**Values of minimum direct gaps in crystals that contain zirconium**

This entry gives the calculated minimum direct gaps for 20 crystals that contain zirconium, obtained with r2SCAN in VASP 6.6.1. The crystal structures come from an earlier relaxation with a different method, PBEsol. The mean atomic mass listed here derives from the formula and needs no calculation.

\begin{tabular}{lrrr}
\hline
crystal & structure & mean atomic mass (u) & minimum direct gap (eV) \\
\hline
ZrHf3O8 & P-42m & 63 & 5.1 \\
ZrO2 & Pca2\_1 & 41 & 4.5 \\
Ca2ZrSnO6 & Fm-3m & 39 & 4.5 \\
Zr3HfO8 & C2/m & 48 & 4.3 \\
ZrHf4O10 & C2/m & 64 & 4.2 \\
BaCaZr2O6 & Pmm2 & 46 & 4.1 \\
NaYZr2O6 & Pmm2 & 39 & 4.1 \\
BaZrO3 & cubic perovskite & 55 & 4.0 \\
ZrTiO4 & P-3m1 & 34 & 3.9 \\
ZrHfSn2O8 & P422 & 53 & 3.6 \\
ZrHfTi2O8 & Pm & 41 & 3.5 \\
ZrHfTi2O8 & P2 & 41 & 3.3 \\
Sr2ZrPbO6 & I4/m & 57 & 2.9 \\
ZrSnPb2O6 & I4/m & 72 & 2.9 \\
ZrHfTi2O8 & Cmm2 & 41 & 2.9 \\
BaMgZrHfO6 & Pmmm & 53 & 2.8 \\
Sc2ZrPbO6 & R32 & 48 & 2.8 \\
ZrGeO3 & Pnma & 42 & 2.5 \\
ZrTiO4 & R-3m & 34 & 2.2 \\
Zr3HfS8 & Pmm2 & 59 & 1.2 \\
\hline
\end{tabular}

The table reveals no clear link between the minimum direct gap and the mean atomic mass. The minimum direct gap ranges from 1.2 eV for Zr3HfS8 to 5.1 eV for ZrHf3O8.